Crystals that contain nitrogen, calculated formation energy and density

This record gives calculated formation energy and density for 13 crystals that contain nitrogen. The calculations were run in Quantum ESPRESSO 7.5 with LDA. Unlike the other columns, the mean atomic mass came directly from the composition.

| crystal | structure | mean atomic mass (u) | formation energy (eV/atom) | density (g/cm³) |
|---|---|---|---|---|
| B6AsP2N3 | P31m | 20.3 | -0.30 | 3.8 |
| ScAlN2 | Pmmn | 25.0 | -1.88 | 4.3 |
| ScAlN2 | R3m | 25.0 | -1.71 | 3.4 |
| TiV3N4 | Pm-3m | 32.1 | -1.61 | 6.3 |
| YSc5N6 | P-3m1 | 33.1 | -2.28 | 4.8 |
| HfSi2N4 | Pm | 41.5 | -1.43 | 5.8 |
| ZrN | NiAs type | 52.6 | -2.15 | 7.6 |
| ZrMoN2 | P-3m1 | 53.8 | -1.27 | 8.4 |
| NbMoN2 | Pmm2 | 54.2 | -1.18 | 8.9 |
| Ga6SbAs3N2 | P3m1 | 66.1 | -0.08 | 5.8 |
| HfTiWN3 | P3m1 | 75.4 | -1.54 | 12.5 |
| Ta2NbN3 | Ima2 | 82.8 | -1.57 | 12.5 |
| TaWN | P3m1 | 126.3 | -0.69 | 17.1 |

The highest density in the table belonged to TaWN, at 17.1 g/cm³, and the lowest to ScAlN2 (R3m), at 3.4 g/cm³. As a rule, where the density was higher, the mean atomic mass was higher too.

Against the tendency, ZrN shows a higher density than Ga6SbAs3N2 (7.6 g/cm³ vs. 5.8 g/cm³), while its mean atomic mass is lower (52.6 u vs. 66.1 u). Although Ga6SbAs3N2 had heavier atoms than ZrN, it was less dense. The volume per atom explained this: 19.0 Å³ for Ga6SbAs3N2 and 11.6 Å³ for ZrN. As density is mean atomic mass over volume per atom, the volume difference was the reason. Of the entries, 3 contain scandium. Their mean density was 4.2 g/cm³, against 8.9 g/cm³ for the others.